Lattice parameter c, lattice parameter b and Grüneisen parameter of crystals of space group Immm that contain palladium

This table lists the lattice parameter c, lattice parameter b and Grüneisen parameter of 6 crystals of space group Immm that contain palladium, which I calculated with PBEsol in VASP 6.6.1.

```
crystal   c (Å)  b (Å)  Grüneisen parameter at 300 K
VPd2      8.187  3.753                         2.187
NbPd2     8.340  3.916                         2.199
Ca2AgPd2  8.374  5.673                         1.459
TaPd2     8.379  3.835                         2.252
Ca2CdPd2  8.513  5.804                         1.500
Ca2MgPd2  8.800  5.829                         1.438
```

In this table TaPd2 reaches the largest Grüneisen parameter, 2.252, while Ca2MgPd2 has the smallest Grüneisen parameter, 1.438. Crystals with a larger Grüneisen parameter mostly have a smaller lattice parameter b. NbPd2 has a larger Grüneisen parameter than VPd2 (2.199 against 2.187), yet its lattice parameter b is larger (3.916 Å against 3.753 Å).